# Table of outward shift of the neighbours and gap between filled and empty levels for point defects in crystals that contain zirconium

For 13 point defects in crystals that contain zirconium I computed outward shift of the neighbours and gap between filled and empty levels at the r2SCAN level in VASP 6.6.1. The table gives the values.

| crystal | crystal structure | defect | mean outward shift of neighbours (Å) | gap between filled and empty levels (eV) |
|---|---|---|---|---|
| Ba2ZrSnO6 | P4/mmm | O vacancy (next to 1 Sn and 1 Zr), cell of 29 atoms | -0.043 | 1.986 |
| Mg2Zr3O8 | P6_3mc | Zr vacancy, cell of 25 atoms | 0.198 | 0.724 |
| ZrSiO4 | I4_1/a | Zr vacancy, cell of 23 atoms | 0.209 | 0.000 |
| ZrSiC2 | R3m | Si-on-Zr antisite, cell of 28 atoms | -0.199 | 1.552 |
| ZrHfO4 | P-4m2 | Hf-on-Zr antisite, cell of 24 atoms | -0.023 | 4.888 |
| ZrSnSe2S2 | Cc | Se vacancy (next to 2 Sn and 1 Zr), cell of 23 atoms | 0.148 | 0.139 |
| ZrSi3GeSnN8 | R3m | N vacancy (next to 1 Ge, 2 Si and 1 Zr), cell of 27 atoms | 0.002 | 0.543 |
| ZrHf2GeO8 | P2/m | Ge-on-Hf antisite, cell of 24 atoms | -0.119 | 2.797 |
| Zr2HfTiO8 | Cmm2 | O vacancy (site 2 of 4), cell of 23 atoms | -0.050 | 0.539 |
| ZrHf2TiO8 | I-42m | Hf vacancy, cell of 23 atoms | 0.336 | 3.525 |
| ZrHf3O8 | P-42m | Hf vacancy (site 1 of 2), cell of 23 atoms | 0.026 | 1.011 |
| Zr3N4 | I-43d | Zr vacancy, cell of 27 atoms | 0.449 | 0.266 |
| Sr2ZrTiO6 | I4/m | Ti-on-Sr antisite, cell of 30 atoms | -0.060 | 0.000 |

The largest value of outward shift of the neighbours in this set, 0.449 Å, is that of the Zr vacancy in Zr3N4. The smallest, -0.199 Å, is that of the Si-on-Zr antisite in ZrSiC2. The outward shift of the neighbours and the gap between filled and empty levels do not appear to be related in any clear way here.